I ran PBE calculations in VASP 6.6.1 for 10 crystals of space group R-3m and collected their Young's modulus and Poisson's ratio in the table below.

```json
[
  {"crystal": "LiTlF4", "Young's modulus (GPa)": 43.70, "Poisson's ratio": 0.374},
  {"crystal": "LiSbF4", "Young's modulus (GPa)": 38.78, "Poisson's ratio": 0.372},
  {"crystal": "CsRbF2", "Young's modulus (GPa)": 29.22, "Poisson's ratio": 0.286},
  {"crystal": "InP", "Young's modulus (GPa)": 75.17, "Poisson's ratio": 0.258},
  {"crystal": "AlP", "Young's modulus (GPa)": 108.98, "Poisson's ratio": 0.254},
  {"crystal": "Sc3InN4", "Young's modulus (GPa)": 303.56, "Poisson's ratio": 0.233},
  {"crystal": "PtSn3S8", "Young's modulus (GPa)": 65.14, "Poisson's ratio": 0.230},
  {"crystal": "LiAlTe2", "Young's modulus (GPa)": 60.42, "Poisson's ratio": 0.224},
  {"crystal": "GaP", "Young's modulus (GPa)": 120.93, "Poisson's ratio": 0.210},
  {"crystal": "BP", "Young's modulus (GPa)": 356.39, "Poisson's ratio": 0.128}
]
```

On the whole, the Poisson's ratio is lower where the Young's modulus is higher. One pair that does not fit is AlP (Young's modulus 108.98 GPa, Poisson's ratio 0.254) and LiAlTe2 (Young's modulus 60.42 GPa, Poisson's ratio 0.224). The Young's modulus of AlP is higher, and still its Poisson's ratio is higher. Of all entries, LiTlF4 comes out with the highest Poisson's ratio (0.374). The lowest Poisson's ratio is that of BP, at 0.128. I split the table: the 3 crystals that contain fluorine average 0.344 in Poisson's ratio, the remaining ones 0.220. Going down the group in the series BP 0.128, AlP 0.254, GaP 0.210, InP 0.258, the Poisson's ratio neither rises nor falls all the way.